## Crystals of space group P-3m1: volume per atom and density

We use VASP to calculate, with PBE, the volume per atom and density of 13 crystals of space group P-3m1. The table collects the results. Unlike the other columns, the mean atomic mass is not a calculated result but follows from the formula.

```
crystal   mean atomic mass (u)  volume per atom (Å³)  density (g/cm³)
Co3C2                       40                  8.56              7.8
Zr2CrN2                     52                 15.78              5.5
Zr3O2                       61                 16.28              6.2
Cu                          64                 12.04              8.8
Sn2TeS3                     77                 24.17              5.3
Rb2GeBr6                    80                 37.27              3.6
ZrHf2C3                     81                 12.71             10.5
In3Cl2                      83                 32.49              4.2
Hf2TiB2                     85                 15.25              9.3
BaMg2Sb2                    86                 33.05              4.3
TaW2N4                      86                 13.09             11.0
Cs2ZnAs2                    96                 44.08              3.6
Cd2HgTe3                   135                 28.88              7.7
```

Of all entries, Cs2ZnAs2 shows the largest volume per atom (44.08 Å³), while Co3C2 shows the smallest volume per atom (8.56 Å³). Where the density is higher, the volume per atom tends to be smaller. TaW2N4 and Co3C2 break the tendency. The density is higher for TaW2N4 (11.0 g/cm³, against 7.8 g/cm³), while the volume per atom is larger for TaW2N4 (13.09 Å³, against 8.56 Å³). Density divides the mean atomic mass by the volume per atom. For TaW2N4 the mass is 86 u, for Co3C2 it is 40 u. This higher mass is why TaW2N4 is the denser of the two, even with its larger volume per atom. With a density of 7.8 g/cm³ for Co3C2 and 7.7 g/cm³ for Cd2HgTe3, the two are close. Their volume per atom is not: 8.56 Å³ and 28.88 Å³.